### Table of mean nearest-neighbour distance and surface energy for films that contain tellurium

The table lists 14 films that contain tellurium with their mean nearest-neighbour distance and surface energy. We calculate all values with PET-OMat-S in UPET.

```
crystal          crystal structure    film  mean nearest-neighbour distance (Å)  surface energy (J/m²)
BiSb3Te5Se(010)                 Cm   6.4 Å                                 2.84                  0.258
Cd2TeSe(11-20)                P3m1   4.4 Å                                 2.66                  0.153
PdTe2(001)                    Pa-3  13.4 Å                                 2.73                  0.217
NiTe2(10-11)             CdI2 type  11.1 Å                                 2.54                  0.340
GeSnTe2(010)                    Cm  12.9 Å                                 2.86                  0.211
PdTe(10-10)              NiAs type   3.6 Å                                 2.73                  0.299
ScCoTe(110)           half-Heusler   6.4 Å                                 2.53                  1.083
MgZnTe2(110)                 I-42d  20.0 Å                                 2.69                  0.271
Pt3Te4(10-11)                 R-3m   3.5 Å                                 2.59                  0.436
NbTe4(110)                  P4/mcc  14.0 Å                                 2.87                  0.085
KNaTe(001)                    Pnma   9.4 Å                                 3.17                  0.254
Pb2TeS(11-20)                 R-3m   8.9 Å                                 2.85                  0.204
HfWTe8(110)                   P422  18.7 Å                                 2.85                  0.091
CdTe(110)              zinc blende   7.0 Å                                 2.82                  0.210
```

The table shows a trend. The surface energy is usually lower in crystals whose mean nearest-neighbour distance is larger. Cd2TeSe(11-20) has a mean nearest-neighbour distance of 2.66 Å and a surface energy of 0.153 J/m². BiSb3Te5Se(010) has a larger mean nearest-neighbour distance, 2.84 Å. Its surface energy, 0.258 J/m², is nonetheless higher. This pair goes against the trend. The mean nearest-neighbour distance of NiTe2(10-11) is 2.54 Å. The mean nearest-neighbour distance of ScCoTe(110) is 2.53 Å, nearly the same. Yet the surface energy is 0.340 J/m² for NiTe2(10-11) and 1.083 J/m² for ScCoTe(110).